Calculated density and elastic constant C44 of crystals that contain gallium

The table lists the density and elastic constant C44 of 7 crystals that contain gallium, calculated with PET-OMAD-S in UPET.

| crystal | structure | density (g/cm³) | C44 (GPa) |
|---|---|---|---|
| GaAgTeSe | P4/mmm | 7.3 | 18.17 |
| GaInSbP3 | P3m1 | 4.5 | 27.12 |
| AlGa2SbAs2 | I-4m2 | 4.9 | 43.90 |
| Ga2CuIr | Heusler | 12.1 | 51.53 |
| Al2GaAsP2 | I-4m2 | 3.4 | 52.49 |
| Ti2GaSi | P6_3/mmc | 4.9 | 88.76 |
| Al2Ga3InN6 | P-4m2 | 5.5 | 119.61 |

Al2Ga3InN6 shows the highest elastic constant C44 in the table (119.61 GPa), while GaAgTeSe shows the lowest elastic constant C44 (18.17 GPa). The elastic constant C44 does not follow the density in any evident manner here.